I computed the effective hole mass and formation energy of 12 crystals that contain silicon at the PBEsol level with VASP, and the table below summarizes the values. I derived the mean atomic mass from the chemical formula, not from the calculations.

| crystal | mean atomic mass (u) | hole mass (mₑ) | formation energy (eV/atom) |
|---|---|---|---|
| Mg2HfSiAs4 (I-4) | 69 | 1.4 | -0.3220 |
| Hf4SiGeSn2O16 (P-4m2) | 55 | 1.5 | -2.7164 |
| HfSiSn2O8 (I-4) | 48 | 2.9 | -2.4072 |
| Si3Ge2 (C2/m) | 46 | 0.2 | 0.0095 |
| HfSiGeSnO8 (Pm) | 44 | 1.7 | -2.4057 |
| HfSi2GeO8 (Cmm2) | 36 | 1.6 | -2.6479 |
| Mg2SiGeP4 (I-4) | 34 | 0.3 | -0.3554 |
| Si7PbC8 (F-43m) | 31 | 0.7 | 0.0471 |
| HfSi5N8 (F-43m) | 31 | 1.4 | -1.1222 |
| ZrNb2Si3O12 (P1) | 31 | 2.9 | -2.7555 |
| Na2Si2O5 (I4_1/a) | 20 | 5.8 | -2.5236 |
| SiO2 (C2/c) | 20 | 2.9 | -2.8630 |

Looking at the effective hole masses and formation energies together, a larger effective hole mass is mostly accompanied by a lower formation energy. For HfSiSn2O8 and Hf4SiGeSn2O16, the trend is reversed: HfSiSn2O8 has the larger effective hole mass of the two (2.9 mₑ and 1.5 mₑ), but the formation energy of HfSiSn2O8 (-2.4072 eV/atom) is higher than that of Hf4SiGeSn2O16 (-2.7164 eV/atom).

Likewise, Na2Si2O5 does not follow the trend when compared with ZrNb2Si3O12. With an effective hole mass of 5.8 mₑ, Na2Si2O5 exceeds the 2.9 mₑ of ZrNb2Si3O12, while its formation energy (-2.5236 eV/atom) is higher than the -2.7555 eV/atom found for ZrNb2Si3O12. The 7 crystals that contain oxygen have a mean effective hole mass of 2.8 mₑ, compared with 0.8 mₑ for the others.